# Density, mean nearest-neighbour distance and formation energy of crystals that contain titanium

This table collects calculated density, mean nearest-neighbour distance and formation energy for 15 crystals that contain titanium, obtained with SevenNet-l3i5 in SevenNet.

<table>
<tr><th>crystal</th><th>structure</th><th>density (g/cm³)</th><th>mean nearest-neighbour distance (Å)</th><th>formation energy (eV/atom)</th></tr>
<tr><td>Hf2TiN3</td><td>P-3m1</td><td>11.22</td><td>2.2184</td><td>-1.763</td></tr>
<tr><td>Hf2TiCN2</td><td>P3m1</td><td>10.83</td><td>2.2187</td><td>-1.533</td></tr>
<tr><td>Zr2HfTiN4</td><td>C2</td><td>8.34</td><td>2.2359</td><td>-1.652</td></tr>
<tr><td>TiMo3CN3</td><td>P3m1</td><td>7.89</td><td>2.1652</td><td>-0.617</td></tr>
<tr><td>CdTiO3</td><td>R3c</td><td>5.88</td><td>1.9535</td><td>-2.233</td></tr>
<tr><td>Hf3TiS8</td><td>P-4m2</td><td>5.74</td><td>2.5261</td><td>-1.225</td></tr>
<tr><td>Sr2TiGeO6</td><td>Fm-3m</td><td>5.51</td><td>2.0924</td><td>-2.697</td></tr>
<tr><td>HfTiV2Si8</td><td>Amm2</td><td>5.34</td><td>2.4907</td><td>-0.468</td></tr>
<tr><td>Sr2TiNbO6</td><td>P4/mmm</td><td>5.25</td><td>2.1534</td><td>-2.957</td></tr>
<tr><td>SrZrTi2O6</td><td>R32</td><td>5.18</td><td>2.0447</td><td>-2.924</td></tr>
<tr><td>Ti6NO</td><td>P-31c</td><td>4.73</td><td>2.1061</td><td>-1.186</td></tr>
<tr><td>SrTiAl2O6</td><td>I-42m</td><td>4.66</td><td>1.9725</td><td>-2.802</td></tr>
<tr><td>NaTi2BiO6</td><td>C2/m</td><td>4.47</td><td>1.9561</td><td>-2.413</td></tr>
<tr><td>ZrTi2NbO8</td><td>C222</td><td>4.32</td><td>2.0052</td><td>-2.940</td></tr>
<tr><td>Mg2ZrTiO6</td><td>I4mm</td><td>3.34</td><td>1.9321</td><td>-2.733</td></tr>
</table>

The highest density in the table belongs to Hf2TiN3, at 11.22 g/cm³, and the lowest to Mg2ZrTiO6, at 3.34 g/cm³. Most crystals with a higher density also show a larger mean nearest-neighbour distance.

An exception appears when CdTiO3 is compared with Ti6NO. With a density of 5.88 g/cm³ against 4.73 g/cm³, CdTiO3 has the higher density, while its mean nearest-neighbour distance (1.9535 Å) is smaller than that of Ti6NO (2.1061 Å). A similar exception appears for Hf2TiN3 relative to Hf3TiS8. Its density is higher (11.22 g/cm³ against 5.74 g/cm³), while its mean nearest-neighbour distance is smaller (2.2184 Å against 2.5261 Å). For the 5 crystals that contain nitrogen, the mean density is 8.60 g/cm³, against 4.97 g/cm³ for the rest.

These results do not establish that every crystal listed can be synthesised. Some of the crystals are known only from calculations.